## Oxygen vacancies in crystals that contain oxygen: defect formation energy and gap between filled and empty levels

This entry covers 19 oxygen vacancies in crystals that contain oxygen. Their defect formation energy and gap between filled and empty levels come from PBEsol calculations run in GPAW.

```
crystal    crystal structure                                                                              defect  defect formation energy (eV)  gap between filled and empty levels (eV)
Ca3P2O8                 R-3m                                           O vacancy (2-fold site), cell of 51 atoms                          4.66                                      4.13
Al2O3                   C2/m                                           O vacancy (site 1 of 3), cell of 29 atoms                          1.39                                      3.25
MgGeO3                   R-3                                                         O vacancy, cell of 39 atoms                          5.02                                      2.65
Mg2GeO4                 Imma                                           O vacancy (site 4 of 4), cell of 27 atoms                          4.25                                      2.39
Si2GeSnO8               Cmm2                      O vacancy (next to 1 Ge, 1 O, 1 Si and 1 Sn), cell of 23 atoms                          3.99                                      2.35
SnSiO4                  Cmmm  O vacancy (4-fold site), +1.5% biaxial strain in the (010) plane, cell of 23 atoms                          3.83                                      2.05
Hf3SnO8                 Immm                                           O vacancy (site 3 of 3), cell of 23 atoms                          4.92                                      2.02
SiGeSn2O8               Cmmm                                 O vacancy (next to 1 Ge and 2 Sn), cell of 23 atoms                          3.97                                      1.54
ScZnInO4                 R3m                                 O vacancy (next to 1 Sc and 3 Zn), cell of 27 atoms                          4.61                                      1.01
LaLuO3                 P-3m1                                          O vacancy (12-fold site), cell of 29 atoms                          6.23                                      0.95
LaYNb2O8                  C2                                           O vacancy (site 1 of 4), cell of 23 atoms                          5.80                                      0.84
YNbO4                   P2/c                                           O vacancy (3-fold site), cell of 23 atoms                          6.37                                      0.55
TiO2                I4_1/amd                O vacancy, +2.4% biaxial strain in the (001) plane, cell of 23 atoms                          1.67                                      0.49
MgZn2CdO4               P3m1                                          O vacancy (next to 4 Zn), cell of 31 atoms                          3.99                                      0.49
CsInO2              P6_3/mmc                                                         O vacancy, cell of 31 atoms                          4.34                                      0.42
MgZnO2                  P3m1                                          O vacancy (next to 4 Mg), cell of 31 atoms                          6.03                                      0.42
BaScIO2                 Cmcm                                                         O vacancy, cell of 29 atoms                          6.12                                      0.26
NbO2                  I4_1/a                                           O vacancy (site 1 of 2), cell of 23 atoms                          1.92                                      0.00
MnNiO3                   R-3                                                         O vacancy, cell of 39 atoms                          3.51                                      0.00
```

Sorting the crystals by defect formation energy does not bring any clear order into the gap between filled and empty levels.

The defect energies are for neutral defects and for atoms exchanged with the pure elements.